Table of formation energy and density of states near the Fermi level for crystals that contain bismuth

Calculations with PBEsol in VASP gave the formation energy and density of states near the Fermi level shown below for 15 crystals that contain bismuth. Unlike the other columns, the mean atomic mass is fixed by the formula alone.

```
crystal         structure  formation energy (eV/atom)  DOS within 0.2 eV of the Fermi level (states/eV per atom)  mean atomic mass (u)
Li2NbBiSe6            R-3                      -0.504                                                      0.641                  79.0
InCoNi2Bi            P3m1                       0.142                                                      1.328                 100.0
AlIn3Bi2P2            R3m                       0.013                                                      0.160                 106.4
CaSn2BiAs            P3m1                      -0.241                                                      0.578                 112.3
In2BiN             P4/nmm                       0.260                                                      0.424                 113.2
NiCu2Ag3Bi2           R3m                       0.203                                                      0.318                 115.9
TaBiSe4              Cmmm                      -0.323                                                      0.224                 117.6
SrFe2Bi2           I4/mmm                       0.006                                                      0.515                 123.5
CuAg5Bi2               Pm                       0.092                                                      0.325                 127.6
CuBiTe2              P3m1                       0.049                                                      0.406                 131.9
SrPt2BiP             I4mm                      -0.606                                                      0.502                 143.5
MgHgBi       half-Heusler                      -0.039                                                      0.596                 144.6
AuBi2Sb2             Aea2                       0.046                                                      0.430                 171.7
CaHg2Bi2            P-3m1                      -0.302                                                      0.320                 171.8
Au3Bi2Sb             P3m1                       0.242                                                      0.573                 188.4
```

Of all entries, InCoNi2Bi has the highest density of states near the Fermi level (1.328 states/eV per atom). The lowest belongs to AlIn3Bi2P2 (0.160 states/eV per atom). In this table, the mean atomic mass and the density of states near the Fermi level show no clear relation.